For each of the 7 crystals of two elements below, the shear modulus, Poisson's ratio, maximum zone-centre phonon frequency without LO shift and elastic constant C44 were calculated with MACE-MPA-0, using MACE 0.3.16.

```
crystal  structure  shear modulus (GPa)  Poisson's ratio  max. phonon at Γ, no LO shift (cm⁻¹)  C44 (GPa)
Sc4O         Pm-3m                 45.0           0.2486                                   302      71.17
YMg      CsCl type                 28.0           0.2333                                   209      42.83
SiSe2        I-42d                 14.4           0.2396                                   378      21.43
CrAl5       P6_322                 50.8           0.2531                                   301      52.73
Ti2Zn     P6_3/mmc                 57.9           0.2775                                   223      52.94
Al3Co2       P-3m1                 77.7           0.2598                                   346      78.12
MnW3         Pm-3n                 79.0           0.2384                                   145      61.48
```

Of the crystals listed, MnW3 has the highest shear modulus (79.0 GPa) and SiSe2 the lowest (14.4 GPa). The shear modulus and the elastic constant C44 tend to go up and down together across the table. Sc4O and Ti2Zn run against this trend. The elastic constant C44 of Sc4O is higher (71.17 GPa versus 52.94 GPa), while its shear modulus is lower (45.0 GPa versus 57.9 GPa).